Listed here are mean nearest-neighbour distance and density for 15 crystals that contain tin. They were obtained from calculations with MACE 0.3.16 at the MACE-MPA-0 level. The column of mean atomic mass is included for reference and is determined by composition alone.

| crystal | structure | mean nearest-neighbour distance (Å) | density (g/cm³) | mean atomic mass (u) |
|---|---|---|---|---|
| InSn | I-4m2 | 3.06 | 6.92 | 116.8 |
| Sn3PbS4 | R-3m | 2.94 | 5.60 | 86.4 |
| BaSnS2 | P2_1/c | 2.75 | 4.35 | 80.0 |
| SiSn | Amm2 | 2.56 | 4.43 | 73.4 |
| Ge5Sn | I-4m2 | 2.52 | 5.30 | 80.3 |
| Si5Ge2Sn | Cm | 2.42 | 3.68 | 50.5 |
| Si2Ge4Sn3C | Cm | 2.36 | 5.10 | 71.5 |
| TaSn2BiO6 | Fm-3m | 2.23 | 7.67 | 72.3 |
| SrCaTiSnO6 | I-4 | 2.09 | 5.16 | 39.0 |
| HfSn3O8 | C222 | 2.07 | 6.50 | 55.2 |
| HfIn2Cu2SnO8 | Imm2 | 2.06 | 6.96 | 55.9 |
| ZrHf6SnO16 | Amm2 | 2.06 | 9.27 | 64.0 |
| MgZn9Sn2O12 | P31m | 2.03 | 5.41 | 43.4 |
| Zn4SiGe2SnN8 | P1 | 1.90 | 5.74 | 41.6 |
| Ti2GeSnO8 | P3 | 1.80 | 2.50 | 34.6 |

In this table the density is highest for ZrHf6SnO16 and lowest for Ti2GeSnO8, with values of 9.27 g/cm³ and 2.50 g/cm³. Within this set, the density does not follow the mean atomic mass in any evident way. The results say nothing about whether every crystal listed can be produced. Some of them exist only on paper.